# Calculated volume per atom and estimated Vickers hardness of crystals of space group R3m

Listed are 9 crystals of space group R3m together with their volume per atom and estimated Vickers hardness. The numbers come from calculations with PET-OMAD-S, run in UPET.

| crystal | volume per atom (Å³) | estimated Vickers hardness (GPa) |
|---|---|---|
| Ga4In3Sb2As5 | 26.8 | 3.93 |
| Ge11Sn3 | 25.2 | 4.44 |
| Al2Ga5As4P3 | 21.6 | 5.99 |
| Al4Ga3As2P5 | 21.0 | 6.33 |
| Ga5As2P2N | 19.3 | 6.03 |
| B5Sb4As | 17.0 | 10.80 |
| B4Sb2AsP | 15.1 | 12.58 |
| SiGe4SnN8 | 10.2 | 23.59 |
| AlGaB2N4 | 8.4 | 20.32 |

By and large, the estimated Vickers hardness and the volume per atom move in opposite directions here: where the estimated Vickers hardness is higher, the volume per atom is usually smaller. Al4Ga3As2P5 runs against this trend. Its estimated Vickers hardness is higher than that of Ga5As2P2N (6.33 GPa against 6.03 GPa), yet its volume per atom is larger (21.0 Å³ against 19.3 Å³). The 3 crystals that contain nitrogen have a mean volume per atom of 12.6 Å³. The others average 21.1 Å³. The largest volume per atom in the table belongs to Ga4In3Sb2As5, at 26.8 Å³. At the other end, AlGaB2N4 has the smallest volume per atom, at 8.4 Å³.